# Estimated Vickers hardness and longitudinal speed of sound of crystals that contain aluminium, calculated values

The following table reports calculated estimated Vickers hardness and longitudinal speed of sound for 13 crystals that contain aluminium. The calculations were made with MACE-MPA-0+D3(BJ), and MACE 0.3.16 was used throughout. The mean atomic mass is not a result of the calculations. It follows directly from the chemical formula.

```
crystal,estimated Vickers hardness (GPa),longitudinal speed of sound (km/s),mean atomic mass (u)
Al2B3PN4 (Imm2),18,10.6,17.3
Al5GaN6 (P31m),16,9.3,24.1
AlIn2Si3C3N3 (P31m),15,7.9,34.9
InAlN2 (P3m1),11,6.9,42.5
GaAlP2 (P-4m2),6,6.8,39.7
Al2Ga2InP5 (Pm),6,6.2,46.3
AlGa2In3N6 (P1),10,6.1,49.6
Al6SbAs5 (P3m1),5,5.8,54.9
Al4Ga2SbAs3P2 (P1),6,5.7,54.7
Al3Ga3SbAs3P2 (P31m),5,5.5,58.2
Al3GaSbAs3 (R3m),5,5.2,62.1
AlGa5SbAs5 (P2),5,4.7,72.7
AlGaIn8Sb10 (Cm),3,3.6,111.6
```

Taken as a whole, the table shows a lower longitudinal speed of sound for crystals whose mean atomic mass is higher. Compare InAlN2 and GaAlP2: the mean atomic mass is higher for InAlN2 (42.5 u against 39.7 u), whereas the longitudinal speed of sound of InAlN2 is higher (6.9 km/s against 6.8 km/s). This does not follow the tendency. The 5 crystals that contain nitrogen have a mean longitudinal speed of sound of 8.2 km/s, while the remaining crystals have a mean of 5.4 km/s.